**Computed minimum direct gaps for crystals of two elements**

Below are 20 crystals of two elements with their minimum direct gaps. The values come from calculations with PBE0@PBE, run in GPAW. Before these calculations, all crystal structures had been relaxed with PBE. The mean atomic mass was not calculated with the other values. It is taken from the formula.

| crystal | structure | mean atomic mass (u) | minimum direct gap (eV) |
|---|---|---|---|
| SiO2 | P4_2/mnm | 20.03 | 7.91 |
| BaCl2 | fluorite | 69.41 | 7.63 |
| HfO2 | I4_1/amd | 70.16 | 7.24 |
| CsCl | CsCl type | 84.18 | 7.08 |
| ZnF2 | Pbcn | 34.46 | 6.88 |
| ZrO2 | I4_1/amd | 41.07 | 6.79 |
| HfO2 | rutile | 70.16 | 6.50 |
| ZrO2 | fluorite | 41.07 | 6.34 |
| CaH2 | Pnma | 14.03 | 5.74 |
| Nb2O5 | Pbam | 37.97 | 5.10 |
| Nb2O5 | Cmmm | 37.97 | 4.69 |
| Ge3N4 | Fd-3m | 39.13 | 3.86 |
| AlP | wurtzite | 28.98 | 3.81 |
| SO3 | R-3c | 20.01 | 3.77 |
| GeO2 | rutile | 34.88 | 3.69 |
| ZnO | P4_2/mnm | 40.69 | 3.23 |
| Ta3N5 | Cmcm | 76.61 | 3.22 |
| GeC | R-3m | 42.32 | 3.07 |
| SnO2 | rutile | 50.24 | 3.06 |
| HfC | P6_3mc | 95.25 | 2.23 |

The minimum direct gap is largest for SiO2 (7.91 eV) and smallest for HfC (2.23 eV). The minimum direct gap and the mean atomic mass show no clear relation here. ZnO and Ta3N5 have nearly the same minimum direct gap, 3.23 eV and 3.22 eV. Their mean atomic mass differs clearly, 40.69 u against 76.61 u.